Band gap and mean nearest-neighbour distance across a set of sheets that contain nitrogen

For this report, 9 sheets that contain nitrogen were studied. Their band gap and mean nearest-neighbour distance, as calculated with r2SCAN+rVV10 in VASP, are shown in the table.

| crystal | form | band gap (eV) | mean nearest-neighbour distance (Å) |
|---|---|---|---|
| Al3GaSbN3 | single layer | 0.00 | 2.01 |
| BN | parallel, N over N | 4.72 | 1.44 |
| PdN2O6 | single layer | 1.95 | 1.34 |
| Hf2BrN2F | single layer | 2.84 | 2.27 |
| CoC2S2N2 | 2 layers | 0.15 | 1.40 |
| Hf2IBrN2 | single layer | 1.24 | 2.41 |
| ZrNCl | single layer | 2.20 | 2.34 |
| ZrIN | 2 layers | 0.99 | 2.46 |
| Hf2BrN2Cl | single layer | 2.50 | 2.34 |

BN has the largest band gap in the table (4.72 eV), while the smallest band gap belongs to Al3GaSbN3 (0.00 eV). The band gap and the mean nearest-neighbour distance do not seem to be related in any clear way for these crystals.